Listed are 9 films that contain aluminium. For each, band gap and electron affinity were calculated with PBE, using Quantum ESPRESSO.

```
crystal	crystal structure	film	band gap (eV)	electron affinity (eV)
ScAl3O6(10-10)	P-3m1	8.2 Å	3.1	3.1
Al3Ga2As5(100)	–	8 Å, As at the surface	1.2	4.0
AlGa2In3As3P3(10-10)	P31m	6.2 Å	0.9	4.4
GaAlN2(11-20)	R3m	7.9 Å	1.8	3.8
Li3Al2GaO6(10-10)	P31m	9.3 Å	2.1	3.8
AlGa4P5(100)	Imm2	7.8 Å	1.4	4.1
AlGa2P3(11-20)	P3m1	3.9 Å	2.0	3.7
AlGa2InAs4(11-20)	R3m	10.3 Å	0.9	4.1
AlInO3(11-20)	R3m	11.5 Å	1.5	4.9
```

- Electron affinity and band gap tend to move in opposite directions across the table.
- AlInO3(11-20) and AlGa2InAs4(11-20) do not follow this tendency. The electron affinity of AlInO3(11-20) is larger (4.9 eV vs. 4.1 eV), yet its band gap is larger than that of AlGa2InAs4(11-20) (1.5 eV vs. 0.9 eV).
- The 3 crystals that contain indium have a mean electron affinity of 4.5 eV. For the others, the mean is 3.8 eV.
- Among the crystals listed, electron affinity is largest for AlInO3(11-20) and smallest for ScAl3O6(10-10), with 4.9 eV and 3.1 eV respectively.